The table lists the band gap and mean nearest-neighbour distance of 14 sheets that contain sulfur, calculated with rev-vdW-DF2 in VASP 6.6.1.

| crystal | form | band gap (eV) | mean nearest-neighbour distance (Å) |
|---|---|---|---|
| SnS2 | single layer | 1.49 | 2.59 |
| WS2 | turned 180°, S over W | 1.42 | 2.42 |
| W2MoSe2S4 | 2 layers | 1.34 | 2.44 |
| GaInS2 | turned 180°, S over a hollow | 1.31 | 2.45 |
| Pb4TeSe2S | single layer | 1.20 | 2.83 |
| MoTeS | single layer | 1.13 | 2.53 |
| Mo2Te3S | single layer | 1.10 | 2.57 |
| TaS2 | single layer | 0.00 | 2.47 |
| GaIn2SeS3 | single layer | 0.00 | 2.48 |
| SnPbSeS2 | single layer | 0.00 | 2.68 |
| FeS | single layer | 0.00 | 2.17 |
| MgSiS3 | turned 180°, S over S | 0.00 | 2.38 |
| TiTaSnS6 | single layer | 0.00 | 2.42 |
| ZrPtTe2S2 | 2 layers | 0.00 | 2.55 |

The smallest mean nearest-neighbour distance, 2.17 Å, belongs to FeS, and the largest, 2.83 Å, to Pb4TeSe2S. Across the table, the mean nearest-neighbour distance varies without evident dependence on the band gap.